**Crystals of space group P3m1: calculated density and elastic constant C44**

The table below lists the density and elastic constant C44 of 14 crystals of space group P3m1. All values were calculated with MACE-MPA-0 in MACE.

| crystal | density (g/cm³) | C44 (GPa) |
|---|---|---|
| Si2GeC3 | 4.1 | 119 |
| AgAuPd2Ge2 | 10.8 | 17 |
| BaAlCdSi2 | 4.2 | 20 |
| Mg2Zn3CdTe6 | 4.8 | 13 |
| Si6GeSn2C7 | 4.5 | 43 |
| Si3C | 2.7 | 51 |
| MgCdCoO3 | 4.9 | 20 |
| AlCuIr | 11.4 | 62 |
| Zn4Hg4Te3SeS4 | 6.2 | 14 |
| TiAlCu | 5.1 | 36 |
| Nb4VAlN6 | 7.2 | 144 |
| ZnSiN2 | 4.6 | 63 |
| HfTa3C2O2 | 13.9 | 47 |
| GaCuPtAs | 9.9 | 33 |

The elastic constant C44 does not follow the density in any clear way here. Of the crystals in the table, Nb4VAlN6 has the highest elastic constant C44, 144 GPa, and Mg2Zn3CdTe6 has the lowest, 13 GPa. It should be kept in mind that such calculations cannot show whether every one of these crystals can be made, and some of them exist only on paper.